This table lists the mean nearest-neighbour distance, interlayer binding energy and layer spacing of 10 sheets that contain sulfur. All values were calculated with PET-OMat-S+D3(BJ) in UPET 0.3.1.

```
crystal	form	mean nearest-neighbour distance (Å)	binding energy of the two layers (J/m²)	layer spacing (Å)
Bi2S3	turned 180°, S over S	2.78	0.17	10.131
Bi2Se2S	parallel, Se over Se	2.87	0.18	10.391
GaInS2	turned 180°, S over S	2.45	0.19	8.533
HfSeS	parallel, Se over S	2.58	0.25	6.540
PtS2	turned 180°, S over S	2.39	0.25	5.923
SiS2	turned 180°, S over a deeper S	2.30	0.32	5.793
MoTeS	parallel, Te over S	2.51	0.39	7.005
ScGaS3	parallel, S over a deeper S	2.34	0.43	8.941
WS2	parallel, S over W	2.41	0.49	6.150
WSeS	turned 180°, S over W	2.45	0.53	6.297
```

- Of all crystals here, Bi2Se2S has the largest layer spacing: 10.391 Å. SiS2 has the smallest layer spacing: 5.793 Å.
- Compare the mean nearest-neighbour distance with the layer spacing. On the whole, a larger mean nearest-neighbour distance comes with a larger layer spacing.
- Take WSeS and ScGaS3. The mean nearest-neighbour distance of WSeS is larger, 2.45 Å against 2.34 Å. But its layer spacing is smaller, 6.297 Å against 8.941 Å.
- HfSeS against GaInS2 breaks the tendency too. The mean nearest-neighbour distance is 2.58 Å for HfSeS and 2.45 Å for GaInS2, so HfSeS has the larger mean nearest-neighbour distance. Even so, HfSeS has the smaller layer spacing, with 6.540 Å against 8.533 Å.